For 13 crystals that contain fluorine, the band gaps were calculated with PBE using CP2K, and the results are collected in the table below. The crystal structures were relaxed beforehand with PBEsol, a different method from the one used for the values here. Of the quantities tabulated, only the mean atomic mass is obtained from the formula rather than calculated.

```
crystal,band gap (eV),mean atomic mass (u)
SrBrF (P4/nmm),5.3,62.17
LuF3 (P-3m1),6.9,57.99
Ba2Fe2S2OF2 (I4/mmm),0.0,56.05
InF3 (R-3c),4.2,42.95
YOF (R-3m),5.1,41.30
KNa2IrF6 (Fm-3m),1.3,39.13
LiAgF2 (R-3m),1.9,38.20
CaPdF6 (R-3),2.2,32.56
CoF2 (rutile),0.7,32.31
FeF2 (rutile),0.6,31.28
NaCoF4 (Cmmm),0.8,26.32
Na6AlGaF12 (R-3m),5.7,23.13
Na4H3F (P4/mmm),4.0,14.25
```

At 6.9 eV, the band gap of LuF3 exceeds that of every other entry, and at 0.0 eV, the band gap of Ba2Fe2S2OF2 is below all the rest. In this table the mean atomic mass and the band gap vary without any obvious connection to one another.